Electron affinity and ionisation energy for a set of sheets that contain silicon

Below, 6 sheets that contain silicon are listed together with their electron affinity and ionisation energy. All values were computed in SIESTA with LDA.

| crystal | form | electron affinity (eV) | ionisation energy (eV) |
|---|---|---|---|
| ZnSiCl6 | single layer | 3.92 | 7.562 |
| Si3H | single layer | 3.95 | 4.749 |
| Cr2SiGeTe6 | 2 layers | 4.87 | 5.124 |
| SiS2 | 2 layers | 5.08 | 6.334 |
| Zn3Si2PbCl18 | single layer | 6.43 | 7.671 |
| Zn3SiPb2Cl18 | single layer | 6.49 | 7.784 |

With 7.784 eV, Zn3SiPb2Cl18 has the highest ionisation energy of all entries, whereas the ionisation energy of Si3H, 4.749 eV, is the lowest. A larger electron affinity is, for most entries, accompanied by a higher ionisation energy.

This does not apply to every pair. Cr2SiGeTe6 has a larger electron affinity than ZnSiCl6 (4.87 eV and 3.92 eV) and nevertheless a lower ionisation energy (5.124 eV and 7.562 eV). The 3 crystals that contain chlorine have a mean ionisation energy of 7.672 eV, compared with 5.402 eV for the others.